### The calculated ionisation energy and electron affinity of a set of films that contain oxygen

The table below lists the ionisation energy and electron affinity of 9 films that contain oxygen, all calculated with LDA in CP2K 2026.2. Each structure had first been relaxed with PBEsol, a separate method from that used for the calculations themselves.

| crystal | crystal structure | film | ionisation energy (eV) | electron affinity (eV) |
|---|---|---|---|---|
| CaMgO4(001) | P2_1/c | 5.2 Å | 4.897 | 1.769 |
| NaSc2AgO4(010) | C2/m | 4.8 Å | 4.172 | 2.671 |
| PbSO3(001) | Pnma | 6.8 Å | 6.334 | 3.101 |
| ZrSO(001) | P2_13 | 8.5 Å | 5.153 | 3.238 |
| TiSiN2O(010) | Cc | 11.6 Å | 5.521 | 3.697 |
| Ti2CO2(100) | I-4m2 | 8.2 Å | 4.338 | 4.304 |
| ZrTiO4(010) | Pc | 5.0 Å | 8.052 | 4.873 |
| Al2Ga2SiO8(001) | C2/m | 14.9 Å | 7.012 | 5.309 |
| TiO2(010) | Pbca | 13.8 Å | 8.052 | 5.854 |

As a loose trend, the ionisation energy is higher in those crystals whose electron affinity is larger. The trend is not without exceptions. The electron affinity of Ti2CO2(100) is larger than that of PbSO3(001), 4.304 eV compared with 3.101 eV, but the ionisation energy of Ti2CO2(100) is lower: 4.338 eV against 6.334 eV. No crystal in the table has an electron affinity above that of TiO2(010), which comes to 5.854 eV, and none falls below that of CaMgO4(001), at 1.769 eV.